### Computed band gaps of crystals that contain selenium

The table below lists the band gaps of 8 crystals that contain selenium, calculated with HSE06 in the unnamed code. The crystal structures had been relaxed with r2SCAN beforehand. Unlike the other columns, the mean atomic mass came directly from the composition.

```
crystal,structure,mean atomic mass (u),band gap (eV)
Al5CuSe8,F-43m,59.3,1.63
Cd5TeSe3S,Imm2,95.9,1.34
Cd3HgSe4,P3m1,106.7,0.95
Cu2ZnSnSe4,I-4,78.4,0.78
Nb2Se5,Pbam,83.0,0.49
HfSnSe4,Imma,102.2,0.31
Nb4VSe8,P6_3/mmc,81.1,0.00
Sc2GeSe,R-3m,60.4,0.00
```

The data showed no consistent trend between the mean atomic mass and the band gap. A pair with almost equal mean atomic mass but distinct band gap was Al5CuSe8 and Sc2GeSe: 59.3 u and 60.4 u, against 1.63 eV and 0.00 eV.